# Formation energies of crystals of space group Amm2: calculated values

Using CP2K at the PBEsol level, the formation energies were worked out for 7 crystals of space group Amm2, as the table shows. No calculation was needed for the mean atomic mass, which followed from each formula.

| crystal | formation energy (eV/atom) | mean atomic mass (u) |
|---|---|---|
| Al2GaInAs3N | −0.191 | 59.66 |
| TiWSi4 | −0.274 | 57.34 |
| HfPtSi4 | −0.334 | 80.98 |
| TiPtSi4 | −0.338 | 59.21 |
| ZrPtSi4 | −0.382 | 66.44 |
| TaNbCN | −0.960 | 74.97 |
| Ba2Sr2RuMoO8 | −2.415 | 55.35 |

In this table, the mean atomic mass and the formation energy showed no clear relation to each other. Among the 4 crystals that contain silicon, the formation energy averaged −0.332 eV/atom, against −1.189 eV/atom among the rest.